# Ionisation energy, mean nearest-neighbour distance and electron affinity for a set of films with (0001) faces

For 11 films with (0001) faces, the ionisation energy, mean nearest-neighbour distance and electron affinity were calculated with PBEsol in Quantum ESPRESSO and collected in the table below.

| crystal | crystal structure | film | ionisation energy (eV) | mean nearest-neighbour distance (Å) | electron affinity (eV) |
|---|---|---|---|---|---|
| Sr3CrN3(0001) | P6_3/m | 10.4 Å | 2.499 | 2.0906 | 2.3 |
| Bi2O3(0001) | R-3c | 9.2 Å | 4.003 | 2.1980 | 2.0 |
| CaMg2Sb2(0001) | – | 8 Å, Mg at the surface | 4.039 | 2.8548 | 2.6 |
| Rh2O3(0001) | R-3c | 9.2 Å | 5.017 | 1.9659 | 4.6 |
| Si3N4(0001) | P6_3/m | 7.3 Å | 5.835 | 1.6809 | 3.9 |
| MgTiO3(0001) | R-3 | 18.5 Å | 5.947 | 1.8938 | 2.4 |
| Ge3N4(0001) | P6_3/m | 4.6 Å | 6.140 | 1.7883 | 5.7 |
| CdSnO3(0001) | R-3 | 15.0 Å | 6.415 | 2.0870 | 5.0 |
| Ti3Zn2O8(0001) | R-3m | 14.1 Å | 6.607 | 1.9316 | 4.4 |
| In2O3(0001) | R-3c | 7.3 Å | 6.751 | 2.0602 | 5.2 |
| In2S3(0001) | R-3c | 11.7 Å | 6.758 | 2.5561 | 5.9 |

In most pairs of crystals, the one with the higher ionisation energy also had the larger electron affinity. MgTiO3(0001) and Rh2O3(0001) did not fit this. The ionisation energy of MgTiO3(0001) was higher (5.947 eV against 5.017 eV), but its electron affinity, 2.4 eV, was smaller than the 4.6 eV of Rh2O3(0001). The electron affinity was largest for In2S3(0001) and smallest for Bi2O3(0001), with values of 5.9 eV and 2.0 eV.